For 15 crystals of space group Cm, the table gives the density and formation energy as calculated in UPET at the PET-OMAD-S level.

```
crystal       density (g/cm³)  formation energy (eV/atom)
Pd3Pt5Si4Ge4             11.4                       −0.62
Ta2SbPS2                  8.6                       −0.72
Nb4As3P                   7.8                       −0.83
Zn3CdHg4Te8               6.9                       −0.25
GaIn2N3                   6.7                       −0.17
ZnBeHgTe3                 6.6                       −0.28
SiSnPb                    6.3                        0.23
Cu2HgSnSeS3               6.0                       −0.31
ZnCd4Se5                  5.6                       −0.58
Ga5InSb5As                5.6                       −0.13
Ga4AsP3                   4.5                       −0.38
Al2GaN3                   4.3                       −1.20
Al4GaAs5                  4.0                       −0.40
Ga2B4P3N3                 3.3                       −0.19
Al2B4P3N3                 2.5                       −0.37
```

Knowing the density of a crystal in this table tells little about its formation energy. The mean formation energy is −0.66 eV/atom among the 3 crystals that contain aluminium and −0.35 eV/atom among the rest. SiSnPb has the highest formation energy in the table, 0.23 eV/atom, and Al2GaN3 has the lowest formation energy, −1.20 eV/atom.